Each of the 10 crystals of three elements in this table comes with its maximum zone-centre phonon frequency without LO shift and minimum optical phonon frequency, as calculated with PET-OMat-S in UPET.

| crystal | structure | max. phonon at Γ, no LO shift (cm⁻¹) | min. optical phonon at Γ (cm⁻¹) |
|---|---|---|---|
| Re3MoO12 | P4/mmm | 1039.95 | -63.73 |
| MgSnN2 | Ima2 | 747.59 | -202.54 |
| Ta2NbC3 | P-62c | 747.34 | 117.23 |
| TaRuN2 | P6_3/mmc | 650.89 | 90.83 |
| Nb3Mo2N5 | C2/m | 639.36 | -153.21 |
| WMo7N8 | P3m1 | 604.41 | -72.74 |
| IrRuSi2 | P4/mmm | 388.03 | 93.85 |
| Mg2GeSe3 | P-3m1 | 299.97 | 54.36 |
| ScHfIr4 | F-43m | 254.97 | -72.34 |
| Ni2CuPb | P3m1 | 195.36 | 23.42 |

Of all the crystals here, Ta2NbC3 has the highest minimum optical phonon frequency (117.23 cm⁻¹) and MgSnN2 the lowest (-202.54 cm⁻¹). In this set, the minimum optical phonon frequency does not follow the maximum zone-centre phonon frequency without LO shift in any obvious way. With 747.59 cm⁻¹ and 747.34 cm⁻¹, MgSnN2 and Ta2NbC3 are almost twins in maximum zone-centre phonon frequency without LO shift. Their minimum optical phonon frequency is another matter: -202.54 cm⁻¹ for MgSnN2, 117.23 cm⁻¹ for Ta2NbC3. Imaginary phonon frequencies are written as negative values in the table below. Any such value is a sign that the structure cannot stay stable in this form.